We start from a table of 12 films that contain tellurium. The columns give the electron affinity, ionisation energy and minimum direct gap, which were obtained from LDA calculations run in SIESTA. The atomic positions and cell shapes were taken from a relaxation with PBE.

<table>
<tr><th>crystal</th><th>crystal structure</th><th>film</th><th>electron affinity (eV)</th><th>ionisation energy (eV)</th><th>minimum direct gap (eV)</th></tr>
<tr><td>Bi2Sb2Te5Se(010)</td><td>Cm</td><td>6.4 Å</td><td>4.5</td><td>4.95</td><td>0.530</td></tr>
<tr><td>PtTeSe(11-20)</td><td>P3m1</td><td>3.9 Å</td><td>4.5</td><td>5.02</td><td>1.001</td></tr>
<tr><td>HgTe(10-10)</td><td>P3_221</td><td>11.0 Å</td><td>4.3</td><td>5.36</td><td>1.017</td></tr>
<tr><td>Zn2Hg3Te3Se2(11-20)</td><td>R3m</td><td>8.9 Å</td><td>4.3</td><td>5.40</td><td>1.104</td></tr>
<tr><td>MgCd3HgTe5(100)</td><td>Imm2</td><td>9.4 Å</td><td>4.1</td><td>5.44</td><td>1.303</td></tr>
<tr><td>ZnHg2Te2Se(100)</td><td>I-4m2</td><td>4.5 Å</td><td>4.0</td><td>5.48</td><td>1.436</td></tr>
<tr><td>Cd2HgTe2Se(010)</td><td>Imm2</td><td>4.6 Å</td><td>3.8</td><td>5.50</td><td>1.689</td></tr>
<tr><td>InAuTe2(11-20)</td><td>P3m1</td><td>4.6 Å</td><td>3.9</td><td>5.41</td><td>1.747</td></tr>
<tr><td>MgCd2Te3(11-20)</td><td>P3m1</td><td>7.0 Å</td><td>3.9</td><td>5.62</td><td>1.763</td></tr>
<tr><td>Zn5TeSe4(100)</td><td>I-4m2</td><td>4.1 Å</td><td>3.3</td><td>5.58</td><td>2.241</td></tr>
<tr><td>Rb2TeCl6(111)</td><td>Fm-3m</td><td>18.3 Å</td><td>3.7</td><td>6.27</td><td>2.644</td></tr>
<tr><td>ZnTe(11-20)</td><td>wurtzite</td><td>4.3 Å</td><td>2.9</td><td>5.87</td><td>2.963</td></tr>
</table>

Of all the crystals listed, ZnTe(11-20) has the largest minimum direct gap, 2.963 eV, while Bi2Sb2Te5Se(010) has the smallest, 0.530 eV. Here the two properties run against each other: where the minimum direct gap is larger, the electron affinity is usually smaller. A departure from this is found for MgCd2Te3(11-20) and Cd2HgTe2Se(010). Although the minimum direct gap of MgCd2Te3(11-20) is larger (1.763 eV versus 1.689 eV), its electron affinity is larger (3.9 eV versus 3.8 eV).